**Table of minimum direct gaps for crystals that contain magnesium**

The values in this table are calculated minimum direct gaps for 19 crystals that contain magnesium, obtained with PBE+D3(BJ) as implemented in Quantum ESPRESSO. Structures used here come from an earlier relaxation with PBE. The mean atomic mass is not a calculated result but follows from the formula.

\begin{tabular}{lrrr}
\hline
crystal & structure & minimum direct gap (eV) & mean atomic mass (u) \\
\hline
MgGeN2 & R3m & 0.19 & 31 \\
Mg3Sb2 & Pn-3m & 0.39 & 63 \\
Mg2Zn3Te4Se & R3m & 0.62 & 83 \\
Rb2Mg2BiSb & P4mm & 0.71 & 92 \\
MgCd2Te2S & Imm2 & 0.86 & 89 \\
Mg3Zn4CdTe8 & Pm & 1.23 & 92 \\
Mg3P2 & Pn-3m & 1.23 & 27 \\
Mg3Zn4CdO8 & Pm & 1.34 & 36 \\
Mg4TeSe2S & P3m1 & 1.58 & 52 \\
MgZnO2 & P3m1 & 1.75 & 30 \\
Mg2Zn2SeS3 & P3m1 & 1.77 & 44 \\
Mg5Zn3O8 & R3m & 1.87 & 28 \\
MgZnO2 & P-6m2 & 1.94 & 30 \\
Mg3Zn2O5 & R-3m & 2.27 & 28 \\
Mg3Zn2O5 & C2/m & 2.74 & 28 \\
Mg2SnO4 & Pbam & 2.75 & 33 \\
MgSeO4 & Cmcm & 3.04 & 28 \\
Mg2SO & P4/mmm & 3.07 & 24 \\
MgO & rock salt & 4.48 & 20 \\
\hline
\end{tabular}

Crystals with a larger minimum direct gap mostly have a lower mean atomic mass. Mg2SnO4 and Mg3P2 go against this tendency. The minimum direct gap of Mg2SnO4 is larger (2.75 eV against 1.23 eV), yet its mean atomic mass is higher: 33 u against 27 u. Of the crystals, 10 contain oxygen. Their mean minimum direct gap is 2.52 eV, compared with 0.95 eV for the remainder. Of all entries, MgO has the largest minimum direct gap (4.48 eV) and MgGeN2 the smallest (0.19 eV).